# Crystals of three elements, volume per atom, minimum optical phonon frequency and shear modulus

I calculated the volume per atom, minimum optical phonon frequency and shear modulus of 9 crystals of three elements with vdW-DF-cx in SIESTA, and the table below lists the results. The column with mean atomic mass is taken from the formula, not from any calculation.

```
crystal             volume per atom (Å³)  mean atomic mass (u)  min. optical phonon at Γ (cm⁻¹)  shear modulus (GPa)
Na2MgHg (P6_3/mmc)                 25.19                 67.72                             16.2                  6.6
MgZnSe2 (P3m1)                     25.20                 61.91                             55.6                 16.9
TaMoTe4 (Pm)                       25.47                131.22                             46.0                 33.8
HfWN2 (P-6m2)                      10.81                 97.59                            103.1                164.3
HfMoN2 (P-6m2)                     10.73                 75.61                            104.5                132.9
Pb4Bi2O (I4/mmm)                   29.39                180.39                            -88.0                 11.2
Al2PN (R3m)                        15.32                 24.74                            146.3                 47.8
OsSnSe (Pmn2_1)                    20.10                129.30                             83.6                 83.5
W2MoO9 (Cmmm)                      15.16                 50.64                           -369.5                112.0
```

In this set the shear modulus is lowest for Na2MgHg (6.6 GPa) and highest for HfWN2 (164.3 GPa). I see the volume per atom and the shear modulus moving in opposite directions in most cases: a crystal with a larger volume per atom usually has a lower shear modulus.

Compare TaMoTe4 with Na2MgHg: the first has the larger volume per atom (25.47 Å³ against 25.19 Å³) and still the higher shear modulus (33.8 GPa against 6.6 GPa). I note that Al2PN and W2MoO9 share nearly the same volume per atom (15.32 Å³, 15.16 Å³) but differ clearly in shear modulus (47.8 GPa, 112.0 GPa).

A negative value in this table of phonon frequencies stands for an imaginary frequency. I take that to mean the structure is not stable in this form.